For 10 crystals that contain selenium, the band gap, formation energy and volume per atom were calculated with LDA in VASP 6.6.1, and the results are collected in the following table. Compared with measurement, LDA usually yields slightly smaller volumes and therefore slightly higher densities.

```
crystal,structure,band gap (eV),formation energy (eV/atom),volume per atom (Å³)
RuSe2,rutile,0.00,-0.1745,19.5
HfSnSeS3,Cm,0.00,-0.9856,22.3
GeSnSeS3,P3m1,0.00,-0.3357,20.9
ZnCd3Se4,Cm,0.51,-0.5576,25.9
GaInSeS,P-6m2,0.61,-0.5443,24.2
B2SeC,I-42d,0.58,0.0436,9.6
ReWSe2S2,P-6m2,0.00,-0.5094,18.5
MgCd2HgSe4,I-42m,0.57,-0.6198,27.0
Hf3TiSe8,C2/m,0.00,-1.1539,22.7
Ga2SeS,P3m1,1.11,-0.6256,22.0
```

No clear relation between the volume per atom and the band gap can be discerned in this table.